# Overview of the calculated density of states near the Fermi level, work function and maximum atomic spin moment of films with (001) faces

Calculations with revPBE, carried out in SIESTA 5.4.2, provided the density of states near the Fermi level, work function and maximum atomic spin moment of the 8 films with (001) faces given in the table. Prior to these calculations, all structures had been relaxed with PBE.

| crystal | crystal structure | film | DOS within 0.2 eV of the Fermi level (states/eV per atom) | work function (eV) | max. spin moment of an atom (μB) |
|---|---|---|---|---|---|
| TaVWSi6(001) | – | 13 Å, V at the surface | 0.6 | 4.101 | 1.05 |
| VO2(001) | C2/m | 18.5 Å | 0.4 | 4.491 | 1.28 |
| TiVSi4(001) | P2/c | 6.1 Å | 0.6 | 4.060 | 1.36 |
| Co(001) | fcc | 7.0 Å | 1.2 | 3.990 | 1.87 |
| Mn3CoB4(001) | – | 8 Å, Co at the surface | 0.6 | 4.645 | 2.05 |
| Mn3FeB4(001) | – | 8 Å, Fe at the surface | 0.6 | 4.438 | 2.28 |
| MnB(001) | – | 8 Å, Mn at the surface | 0.7 | 4.457 | 2.62 |
| Fe4Ni(001) | I4/mmm | 7.1 Å | 1.3 | 3.143 | 3.04 |

The largest maximum atomic spin moment in the table is found for Fe4Ni(001), at 3.04 μB, and the smallest for TaVWSi6(001), at 1.05 μB. Where the maximum atomic spin moment is larger, the density of states near the Fermi level is mostly higher too. Counter to this tendency, the density of states near the Fermi level of Mn3FeB4(001) (0.6 states/eV per atom) is lower than that of Co(001) (1.2 states/eV per atom), even though the maximum atomic spin moment of Mn3FeB4(001) is larger (2.28 μB vs 1.87 μB). Averaged over the 3 crystals that contain vanadium, the maximum atomic spin moment is 1.23 μB. For the other crystals, the average is 2.37 μB.